Density and volume per atom for a set of crystals that contain oxygen

Listed below are 10 crystals that contain oxygen with their density and volume per atom. These are calculated values, obtained with r2SCAN in VASP 6.6.1.

```
crystal,structure,density (g/cm³),volume per atom (Å³)
Cs6Br4O,R-3c,3.921,43.6
LiInO,C2/m,4.656,16.4
Sr3V2O8,R-3m,4.453,14.1
ZrSnO4,I-4m2,5.368,14.1
Ti4Pb2ClO9F,Cm,5.754,13.7
Ag3BO3,R32,6.803,13.3
MgZn3CdO5,R3m,5.416,12.7
HfNbO4,P2_12_12,7.739,12.0
HfTiO4,I4_1md,7.034,11.4
OsO2,rutile,11.444,10.7
```

Crystals with a larger volume per atom tend, on the whole, to have a lower density. An exception can be seen in LiInO, whose volume per atom (16.4 Å³) is larger than that of Sr3V2O8 (14.1 Å³), while its density (4.656 g/cm³) is higher than that of Sr3V2O8 (4.453 g/cm³). Density is the mean atomic mass over the volume per atom. For LiInO the volume per atom is the larger, but so is the mean atomic mass, 45.9 u against 37.9 u for Sr3V2O8, and the mass wins. That is why LiInO is the denser crystal. The highest density belongs to OsO2 (11.444 g/cm³), and the lowest density to Cs6Br4O (3.921 g/cm³).